We calculated the maximum atomic spin moment and mean nearest-neighbour distance of 7 crystals of space group P4/mmm with r2SCAN, using VASP 6.6.1, and the results are listed below.

```
crystal,max. spin moment of an atom (μB),mean nearest-neighbour distance (Å)
Sr2TiVO6,0.982,2.0944
VAlCo2,1.039,2.4674
CoCu5,1.913,2.4892
PrLuSn6,2.183,3.2842
Fe6NiPt,3.032,2.5013
FeAgPt2,3.494,2.7502
Mn2Co4PbSb,3.642,2.5882
```

On the whole, a larger maximum atomic spin moment goes with a larger mean nearest-neighbour distance in this table. Expect some exceptions. Not every pair follows this. For Mn2Co4PbSb the maximum atomic spin moment is 3.642 μB and the mean nearest-neighbour distance is 2.5882 Å. For PrLuSn6 they are 2.183 μB and 3.2842 Å. So the larger maximum atomic spin moment here comes with the smaller mean nearest-neighbour distance. The mean nearest-neighbour distance ranges from 2.0944 Å for Sr2TiVO6 up to 3.2842 Å for PrLuSn6.